The table below lists the band gap, electron affinity and ionisation energy of 15 sheets that contain iodine, calculated with HSE06 in VASP. All structures had been relaxed with PBE before these calculations were made.

| crystal | band gap (eV) | electron affinity (eV) | ionisation energy (eV) |
|---|---|---|---|
| YI3 | 4.2 | 3.146 | 7.312 |
| MgSnI6 | 1.8 | 5.309 | 7.116 |
| CdI2 | 3.5 | 3.627 | 7.109 |
| ZnCdI4 | 3.2 | 3.721 | 6.944 |
| CdHgI4 | 2.2 | 4.717 | 6.932 |
| BiSbI6 | 2.9 | 3.940 | 6.847 |
| SbI3 | 2.8 | 3.937 | 6.753 |
| SnI2 | 2.7 | 3.785 | 6.511 |
| NiI2 | 2.4 | 3.988 | 6.426 |
| GeSnI4 | 2.5 | 3.792 | 6.314 |
| ZnSnI4 | 2.4 | 3.701 | 6.073 |
| NbIBrO | 2.0 | 4.107 | 6.063 |
| TlI | 3.5 | 2.332 | 5.817 |
| TaIBrO | 1.9 | 3.890 | 5.777 |
| InI | 2.8 | 2.487 | 5.278 |

The largest band gap in the table belongs to YI3, with 4.2 eV. The smallest belongs to MgSnI6, with 1.8 eV. The electron affinity and the band gap tend to run in opposite directions: where the electron affinity is larger, the band gap is usually smaller.

The trend does not hold for every pair. BiSbI6 has the larger electron affinity (3.940 eV against 3.701 eV), yet its band gap is larger than that of ZnSnI4 (2.9 eV against 2.4 eV). The electron affinity hardly separates BiSbI6 (3.940 eV) from TaIBrO (3.890 eV). The band gap does: 2.9 eV against 1.9 eV.